The table below lists 15 crystals that contain aluminium with their effective hole mass, minimum direct gap and effective electron mass, all of them calculated with HLE17 in VASP. Before any of this, the structures had been relaxed with a different method, r2SCAN.

\begin{tabular}{lrrr}
\hline
crystal & hole mass (mₑ) & minimum direct gap (eV) & electron mass (mₑ) \\
\hline
Al2GaBiAs2 (I-4m2) & 0.08 & 0.38 & 0.03 \\
AlIn2As2P (Cm) & 0.17 & 0.91 & 0.07 \\
Al2GaSbAs2 (I-4m2) & 0.19 & 1.14 & 0.09 \\
AlInAsP (P3m1) & 0.23 & 1.11 & 0.11 \\
Al3In2As3P2 (R3m) & 0.29 & 1.18 & 0.11 \\
Al3Ga2As4P (Imm2) & 0.24 & 1.75 & 0.12 \\
AlGa2In2P5 (R3m) & 0.28 & 1.27 & 0.12 \\
Al2GaAs2P (I-4m2) & 0.29 & 1.96 & 0.15 \\
Al3Ga2As3P2 (R3m) & 0.27 & 1.68 & 0.16 \\
Al4P3N (Amm2) & 0.41 & 0.48 & 0.23 \\
Al2PN (Pmc2\_1) & 0.55 & 1.43 & 0.28 \\
Al3B2As3P2 (R3m) & 0.31 & 0.90 & 0.29 \\
Al4AsP3 (Amm2) & 0.42 & 2.60 & 0.37 \\
Sc2AlIn2N5 (R-3m) & 0.73 & 2.12 & 0.57 \\
ScAlSb2O6 (R3m) & 1.83 & 4.11 & 0.66 \\
\hline
\end{tabular}

Of all the crystals here, the effective hole mass is largest for ScAlSb2O6 (1.83 mₑ) and smallest for Al2GaBiAs2 (0.08 mₑ). There is a tendency here: where the effective electron mass is larger, the effective hole mass is usually larger too.

The tendency does not hold for every pair. Al3Ga2As3P2 has the larger effective electron mass (0.16 mₑ against 0.11 mₑ for Al3In2As3P2), yet its effective hole mass of 0.27 mₑ is smaller than that of Al3In2As3P2, at 0.29 mₑ. Of the crystals here, 10 contain arsenic. Their mean effective hole mass is 0.25 mₑ, against 0.76 mₑ for the others.